Minimum optical phonon frequency and lattice parameter a of crystals of space group P4/nmm that contain germanium, calculated values

This entry collects the minimum optical phonon frequency and lattice parameter a of 13 crystals of space group P4/nmm that contain germanium. The values are results of MACE-MPA-0 calculations performed with MACE 0.3.16.

\begin{tabular}{lrr}
\hline
crystal & min. optical phonon at Γ (cm⁻¹) & a (Å) \\
\hline
ZrCoGe2 & 85.80 & 3.84 \\
TiNiGe & 115.55 & 3.67 \\
CoPd2IrGe2 & 21.03 & 3.80 \\
TaRuGe & 73.24 & 3.85 \\
TaNiGe & 77.47 & 3.83 \\
HfNiGe & 77.87 & 3.84 \\
NiWGe & 46.56 & 3.46 \\
PdSiGe & -143.73 & 3.40 \\
PdIrGe & 35.77 & 3.95 \\
Pd2IrRuGe2 & -25.95 & 3.91 \\
CaGeBC & -63.75 & 3.84 \\
ZrPtGe2 & 54.94 & 3.91 \\
CoNiGe4 & 60.00 & 4.04 \\
\hline
\end{tabular}

No clear relation between the minimum optical phonon frequency and the lattice parameter a can be discerned in this table. Of the crystals in the table, TiNiGe has the highest minimum optical phonon frequency, at 115.55 cm⁻¹, and PdSiGe the lowest, at −143.73 cm⁻¹. Of the crystals listed, 4 contain palladium. Their mean minimum optical phonon frequency is −28.22 cm⁻¹, compared with 58.63 cm⁻¹ for the others.

Where a phonon frequency in the table carries a negative sign, the frequency is in fact imaginary. The structure is then unstable in the form considered.